This table contains 12 point defects in crystals that contain carbon with their density of states near the Fermi level, outward shift of the neighbours and maximum shift of a host atom, calculated with PBEsol in VASP.

```
crystal    crystal structure                                                     defect  DOS within 0.4 eV of the Fermi level (states/eV per atom)  mean outward shift of neighbours (Å)  max. shift of a host atom (Å)
TaNbC2                   P-6                 Ta vacancy (site 1 of 3), cell of 35 atoms                                                      0.340                                 0.404                           0.98
WSiC2                 P6_3mc  Si-on-C antisite (next to 1 Si and 3 W), cell of 32 atoms                                                      0.398                                 0.358                           0.67
Si6GeC5                   Cm           Si-on-C antisite (site 4 of 5), cell of 24 atoms                                                      0.104                                 0.240                           0.25
Si4GeC                  P3m1                               Ge vacancy, cell of 23 atoms                                                      0.218                                 0.202                           0.41
NbVC                    P3m1                                V vacancy, cell of 26 atoms                                                      0.674                                 0.059                           0.07
Zr2TaC              P6_3/mmc                                C vacancy, cell of 31 atoms                                                      0.831                                 0.051                           0.09
HfTaNbC3                P3m1                        Hf-on-Nb antisite, cell of 24 atoms                                                      0.279                                 0.020                           0.02
TiNbAlC                P-3m1                        Nb-on-Ti antisite, cell of 32 atoms                                                      0.340                                 0.018                           0.03
Ta2NbWC4                P3m1          Nb-on-Ta antisite (site 1 of 2), cell of 32 atoms                                                      0.252                                 0.009                           0.01
TaNbCN                   R3m                        Ta-on-Nb antisite, cell of 28 atoms                                                      0.307                                -0.019                           0.02
Hf2Ti2CN3               R-3m                        Ti-on-Hf antisite, cell of 32 atoms                                                      0.315                                -0.028                           0.04
V2AlC               P6_3/mmc                         C-on-Al antisite, cell of 32 atoms                                                      0.589                                -0.065                           0.13
```

The highest density of states near the Fermi level in the table is that of the C vacancy in Zr2TaC (0.831 states/eV per atom), the lowest that of the Si-on-C antisite in Si6GeC5 (0.104 states/eV per atom). There is no evident relation between maximum shift of a host atom and density of states near the Fermi level among these crystals. For the 3 entries that contain silicon, the mean density of states near the Fermi level is 0.240 states/eV per atom. It is 0.436 states/eV per atom for all other entries.